**Calculated density and density of states near the Fermi level of crystals that contain copper**

Calculated values of density and density of states near the Fermi level for 11 crystals that contain copper follow. Method: BEEF-vdW. Program: VASP 6.6.1.

| crystal | structure | density (g/cm³) | DOS within 0.2 eV of the Fermi level (states/eV per atom) |
|---|---|---|---|
| SrCu2O3 | Cmmm | 5.2 | 0.344 |
| Cu2Pt | Cmcm | 13.1 | 0.295 |
| Al4CuRh | C2/m | 5.2 | 0.299 |
| Cu4TeSe5 | I4/m | 6.6 | 0.573 |
| TiCu2 | Cmcm | 7.1 | 0.623 |
| AlCu2 | Cmcm | 6.6 | 0.293 |
| Ti3Co2Cu | P4/mmm | 6.6 | 1.268 |
| TaCu2 | P6/mmm | 12.1 | 0.356 |
| AlCuW | Imma | 11.1 | 0.334 |
| Nb3Co2Cu | P4/mmm | 8.7 | 1.059 |
| Cu2W | P6/mmm | 12.8 | 0.992 |

The density of states near the Fermi level is highest for Ti3Co2Cu and lowest for AlCu2, at 1.268 states/eV per atom and 0.293 states/eV per atom. Across these crystals, density and density of states near the Fermi level vary without a clear connection. Of the crystals, 3 contain aluminium. Their mean density of states near the Fermi level is 0.309 states/eV per atom, against 0.689 states/eV per atom for the rest.